Here we compare 6 crystals of space group I4_1/amd in terms of their basal-plane lattice thermal conductivity at 300 K and electronic permittivity. The values were computed with PBEsol, using Quantum ESPRESSO. The mean atomic mass is not a result of the calculations. It follows directly from the chemical formula.

| crystal | mean atomic mass (u) | basal-plane lattice thermal conductivity at 300 K (W/(m K)) | electronic relative permittivity |
|---|---|---|---|
| YInN2 | 57.94 | 8.3 | 9.346 |
| HfO2 | 70.16 | 19.3 | 4.058 |
| ZrO2 | 41.07 | 13.9 | 4.471 |
| SiO2 | 20.03 | 84.6 | 3.235 |
| ScInN2 | 46.95 | 12.1 | 9.489 |
| GeO2 | 34.88 | 32.4 | 4.058 |

The electronic permittivity spans a range from 3.235 for SiO2 to 9.489 for ScInN2. There is a general tendency for the electronic permittivity to be lower where the basal-plane lattice thermal conductivity at 300 K is higher. One exception is ScInN2: its basal-plane lattice thermal conductivity at 300 K of 12.1 W/(m K) is higher than that of YInN2 (8.3 W/(m K)), but its electronic permittivity, 9.489, is higher than the 9.346 of YInN2.